**Calculated volume per atom and density of crystals of space group R-3m**

We calculated the volume per atom and density of 15 crystals of space group R-3m with PET-OMat-S, using UPET, and collect the results here.

| crystal | volume per atom (Å³) | density (g/cm³) |
|---|---|---|
| B4C | 7.434 | 2.468 |
| MnNi | 10.746 | 8.780 |
| ZrTaNb2N4 | 11.257 | 9.478 |
| GaIn3N4 | 12.239 | 7.974 |
| CoRh | 12.731 | 10.555 |
| TlAuO2 | 15.068 | 11.939 |
| Zn4CdFeAu2 | 15.910 | 10.746 |
| MgSiP2 | 16.721 | 2.839 |
| Ta3Nb2Ru3 | 16.911 | 12.665 |
| Cs2ZrCu3F12 | 17.688 | 4.045 |
| Y3N2 | 18.555 | 5.275 |
| Y2C | 22.916 | 4.585 |
| GeSn | 30.399 | 5.226 |
| RbLaS2 | 31.121 | 3.848 |
| NaYbTe2 | 31.307 | 5.984 |

In this table there is no clear relation between the density and the volume per atom. The density of a crystal is its mean atomic mass over its volume per atom. With u and Å³ as units, the conversion factor to g/cm³ is 1.6605. The density is highest for Ta3Nb2Ru3, with 12.665 g/cm³, and lowest for B4C, with 2.468 g/cm³. The density of Y3N2 (5.275 g/cm³) is close to that of GeSn (5.226 g/cm³), yet their volume per atom differs clearly, at 18.555 Å³ and 30.399 Å³. These calculations do not settle whether each crystal can be made. A few of them have so far been described only on paper.